## Surface energy and mean nearest-neighbour distance across films that contain aluminium

This page collects 13 films that contain aluminium together with their surface energy and mean nearest-neighbour distance, which we calculated with EAM using LAMMPS.

| crystal | crystal structure | film | surface energy (J/m²) | mean nearest-neighbour distance (Å) |
|---|---|---|---|---|
| Al3Ag(010) | R-3m | 7.2 Å | 1.1 | 2.779 |
| TiAl2(010) | Cmmm | 12.2 Å | 1.1 | 2.814 |
| TaAl3(100) | I4/mmm | 3.9 Å | 1.1 | 2.783 |
| Al2Cu(101) | I4/mcm | 3.8 Å | 1.3 | 2.531 |
| TiAlCu2(110) | P4mm | 4.1 Å | 1.3 | 2.592 |
| TiAl(11-20) | WC type | 4.3 Å | 1.3 | 2.770 |
| Al3Ni2(0001) | P-3m1 | 19.6 Å | 1.4 | 2.429 |
| Al5Ni2(100) | C2/m | 8.9 Å | 1.4 | 2.499 |
| Al2Ni(11-20) | P-3m1 | 7.0 Å | 1.4 | 2.465 |
| AlCu3(010) | P2_1/m | 8.1 Å | 1.5 | 2.521 |
| Al2Cu3(001) | C2/m | 4.2 Å | 1.5 | 2.481 |
| Al6Co(100) | C2/m | 4.3 Å | 1.6 | 2.515 |
| AlCo(110) | CsCl type | 8.1 Å | 2.8 | 2.402 |

Sorting the table by surface energy shows the mean nearest-neighbour distance mostly falling, so crystals with a higher surface energy usually have a smaller mean nearest-neighbour distance. The tendency does not hold for Al6Co(100) and Al3Ni2(0001). Although the surface energy of Al6Co(100) is higher (1.6 J/m² against 1.4 J/m²), its mean nearest-neighbour distance is larger than that of Al3Ni2(0001) (2.515 Å against 2.429 Å). The largest mean nearest-neighbour distance in the table belongs to TiAl2(010) (2.814 Å), and the smallest to AlCo(110) (2.402 Å).